Elastic constant C33 and bulk modulus of crystals that contain carbon

This table reports the elastic constant C33 and bulk modulus of 9 crystals that contain carbon, calculated with PET-OMAD-S using UPET 0.3.1. The column of mean atomic masses is derived from the formulas rather than computed.

```
crystal,structure,C33 (GPa),mean atomic mass (u),bulk modulus (GPa)
Zn4C3,R-3m,164.8,42.5,130.2
ZrHfC2,P4/mmm,500.3,73.4,224.5
ZnGeSeC,R3m,237.0,57.2,101.7
NaTi2PC,P4mm,45.0,32.3,47.5
ZrHf2CN2,P3m1,398.6,81.4,239.3
HfMoC2,P-3m1,547.9,74.6,264.6
TaMo2CN2,P-6m2,727.4,68.8,337.9
ZrNb3Al2C2,P3m1,271.4,56.0,148.6
Ta2C,CdI2 type,418.0,124.6,232.3
```

With 337.9 GPa, TaMo2CN2 shows the highest bulk modulus in the table, while the lowest bulk modulus, 47.5 GPa, belongs to NaTi2PC. Moving to entries with a higher elastic constant C33, one usually finds that the bulk modulus is higher as well. This does not hold for ZrHfC2 compared with ZrHf2CN2. With a higher elastic constant C33, 500.3 GPa versus 398.6 GPa, ZrHfC2 nonetheless has a lower bulk modulus, 224.5 GPa versus 239.3 GPa.